This table gives the density of states near the Fermi level and work function for 14 films that contain silicon. The values come from calculations with PBE, done in VASP 6.6.1.

\begin{tabular}{lrrrr}
\hline
crystal & crystal structure & film & DOS within 0.2 eV of the Fermi level (states/eV per atom) & work function (eV) \\
\hline
TiMo2Si6(001) & C222 & 6.5 Å & 0.587 & 4.2 \\
NiPtSi(110) & I-4m2 & 5.9 Å & 0.307 & 4.9 \\
Ni3Pt2Si(110) & – & 12 Å, Si at the surface & 1.132 & 4.5 \\
Si2GeSn(110) & P4/mmm & 10.9 Å & 0.422 & 4.4 \\
HfSi2(110) & – & 11 Å, Hf at the surface & 0.387 & 3.2 \\
Ca2AgSi(010) & – & 8 Å, Ag at the surface & 0.594 & 3.0 \\
CaSi2(11-20) & – & 10 Å, Ca at the surface & 0.264 & 4.0 \\
LiSiGe(11-20) & R3m & 7.7 Å & 0.221 & 3.4 \\
TaCo3Ir3Si3Ge2(100) & – & 14 Å, Ta at the surface & 0.460 & 4.1 \\
MoSi2(110) & I4/mmm & 11.4 Å & 0.385 & 4.2 \\
TiMoSi2(100) & Pmn2\_1 & 4.0 Å & 0.881 & 4.4 \\
TaWSi2GeC(100) & – & 8 Å, C at the surface & 0.525 & 4.5 \\
WSi2(101) & I4/mmm & 12.0 Å & 0.434 & 5.0 \\
NiSiGe(110) & half-Heusler & 9.9 Å & 0.354 & 4.7 \\
\hline
\end{tabular}

Knowing the density of states near the Fermi level of a crystal here says little about its work function. The density of states near the Fermi level is almost equal for TiMo2Si6(001) (0.587 states/eV per atom) and Ca2AgSi(010) (0.594 states/eV per atom). The work function, however, is 4.2 eV for TiMo2Si6(001) and 3.0 eV for Ca2AgSi(010).